## Calculated minimum direct gaps of crystals of space group R-3m that contain oxygen

The following 12 crystals of space group R-3m that contain oxygen are shown with minimum direct gaps. The calculations used HSE03 and were run in VASP. Before these calculations, all crystal structures had been relaxed with PBEsol. Unlike the other values, the mean atomic mass follows directly from the formula.

```
crystal  minimum direct gap (eV)  mean atomic mass (u)
LuOF                       6.787                  70.0
InAgO2                     2.329                  63.7
LaOF                       5.650                  58.0
InCuO2                     2.363                  52.6
GaCuO2                     3.517                  41.3
YOF                        6.401                  41.3
CuScO2                     3.417                  35.1
AlCuO2                     3.783                  30.6
NaCoO2                     3.928                  28.5
ScOF                       6.042                  26.7
NaScO2                     6.277                  25.0
LiCoO2                     4.007                  24.5
```

The minimum direct gap is largest for LuOF (6.787 eV) and smallest for InAgO2 (2.329 eV). In this table, the minimum direct gap does not clearly track the mean atomic mass. Going down the group in ScOF 6.042 eV, YOF 6.401 eV, LaOF 5.650 eV, the minimum direct gap does not change in one direction throughout. The mean minimum direct gap is 6.220 eV for the 4 crystals that contain fluorine and 3.703 eV for the rest.